Calculated formation energy and density of crystals that contain antimony

Each row gives the formation energy and density of one of 12 crystals that contain antimony, as calculated with PBEsol in VASP.

```
crystal	structure	formation energy (eV/atom)	density (g/cm³)
Ge2BiSbSe5	Cm	-0.241	6.22
ZrCdSb2	R3m	-0.048	7.02
RhIrSb2Se2	P2_1	-0.544	9.82
Ga6Sb5As	Cm	-0.136	5.54
Al3InSbAs3	Ima2	-0.271	4.39
In3SbAs2	P2/m	-0.018	7.01
B5SbAs2P2	R3m	-0.023	4.73
TaNb3Ge4Bi2Sb2	I4mm	-0.261	10.13
Al2In3Sb4As	R3m	-0.087	5.13
CoSb2	P2_1/c	-0.233	8.56
V3Sb2	R-3m	-0.184	7.60
Ga5SbAsP3	R3m	-0.278	4.78
```

No clear link between formation energy and density appears here.